Below you find the effective hole mass, static permittivity and electronic permittivity for 9 crystals that contain germanium. The numbers are calculated values. We used PBEsol in VASP. No calculation is behind the mean atomic mass. You can read it off the formula.

```
crystal                hole mass (mₑ)  static relative permittivity  electronic relative permittivity  mean atomic mass (u)
HfPdGe (half-Heusler)           0.447                          22.0                            18.525                 119.2
GeSb2O6 (P-31m)                 0.622                          54.4                             5.315                  45.8
BaSr2Al3Ge3H3 (R3)              0.748                          20.3                            14.604                  51.2
In2Ge2O7 (Fd-3m)                1.817                          20.0                             4.771                  44.3
Ba2SiGeN4 (I-4)                 1.039                          19.9                             6.264                  53.9
ZrGe2SnO6 (R3m)                 2.003                          15.7                             4.952                  45.1
Mg2SiGeO6 (Cm)                  2.734                           8.2                             3.176                  24.5
Hf2GeSnO8 (Cmm2)                1.791                          21.3                             4.661                  56.4
Si3GeSn2N8 (R3m)                1.116                          15.2                             6.636                  36.2
```

The highest static permittivity belongs to GeSb2O6 (54.4). The lowest static permittivity belongs to Mg2SiGeO6 (8.2). In most cases a higher static permittivity goes with a smaller effective hole mass. The tendency does not always hold. For In2Ge2O7 the static permittivity is 20.0, for Si3GeSn2N8 it is 15.2. The effective hole mass of In2Ge2O7 is 1.817 mₑ, which is larger than the 1.116 mₑ of Si3GeSn2N8.